**Band gaps across crystals that contain oxygen**

Values for band gaps of 12 crystals that contain oxygen come from PBE calculations run in VASP. Relaxation was done separately, with PBEsol. The mean atomic mass is not a computed result, it follows from the formula.

```json
[
  {"crystal": "BaAl2Si2O8", "structure": "P-3", "band gap (eV)": 5.0, "mean atomic mass (u)": 28.9},
  {"crystal": "CaHf4Zn2SnO12", "structure": "Immm", "band gap (eV)": 3.6, "mean atomic mass (u)": 59.8},
  {"crystal": "ZrHfO4", "structure": "R-3m", "band gap (eV)": 3.5, "mean atomic mass (u)": 55.6},
  {"crystal": "As2O3", "structure": "Pccn", "band gap (eV)": 3.0, "mean atomic mass (u)": 39.6},
  {"crystal": "LaYAg2W4O16", "structure": "C2", "band gap (eV)": 2.8, "mean atomic mass (u)": 59.8},
  {"crystal": "ZrHf2SiO8", "structure": "Pmm2", "band gap (eV)": 1.8, "mean atomic mass (u)": 50.4},
  {"crystal": "NbAg3O4", "structure": "C2/c", "band gap (eV)": 1.0, "mean atomic mass (u)": 60.1},
  {"crystal": "InAg7O4", "structure": "P2/m", "band gap (eV)": 0.3, "mean atomic mass (u)": 77.8},
  {"crystal": "Sr4NbRhO8", "structure": "C2/m", "band gap (eV)": 0.2, "mean atomic mass (u)": 48.2},
  {"crystal": "Ba3Mn2IrO9", "structure": "R3m", "band gap (eV)": 0.0, "mean atomic mass (u)": 57.2},
  {"crystal": "TiFeO3", "structure": "R-3", "band gap (eV)": 0.0, "mean atomic mass (u)": 30.3},
  {"crystal": "HfWGeSnO8", "structure": "Imm2", "band gap (eV)": 0.0, "mean atomic mass (u)": 56.8}
]
```

In this set, the mean atomic mass shows no clear trend with the band gap. Measured band gaps are usually larger than those calculated with PBE.